Table of densities of states near the Fermi level for 11 crystals of space group R-3m that contain nitrogen. The calculations were done in FLEUR MaX-R8.1 with PBEsol. All geometries had been relaxed with r2SCAN before this step. The column for mean atomic mass is just taken from the formula, no calculation involved.

\begin{tabular}{lrr}
\hline
crystal & DOS within 0.2 eV of the Fermi level (states/eV per atom) & mean atomic mass (u) \\
\hline
HfTi4N5 & 0.41 & 44.0 \\
TaNbCN & 0.28 & 75.0 \\
ZrVN2 & 0.50 & 42.5 \\
Ti3AlN4 & 0.37 & 28.3 \\
Zr2Hf3N5 & 0.33 & 78.8 \\
Ti3N2 & 0.52 & 34.3 \\
Ti4NbN5 & 0.44 & 35.4 \\
Zr2Hf2C3N & 0.15 & 73.7 \\
Zr4NbN5 & 0.33 & 52.8 \\
HfVN2 & 0.48 & 64.4 \\
TiVN2 & 0.55 & 31.7 \\
\hline
\end{tabular}

There is a general tendency for a higher density of states near the Fermi level to come with a lower mean atomic mass. ZrVN2 and Ti3AlN4 don't fit this. The density of states near the Fermi level of ZrVN2 is higher (0.50 states/eV per atom vs. 0.37 states/eV per atom), but its mean atomic mass of 42.5 u is higher than the 28.3 u of Ti3AlN4.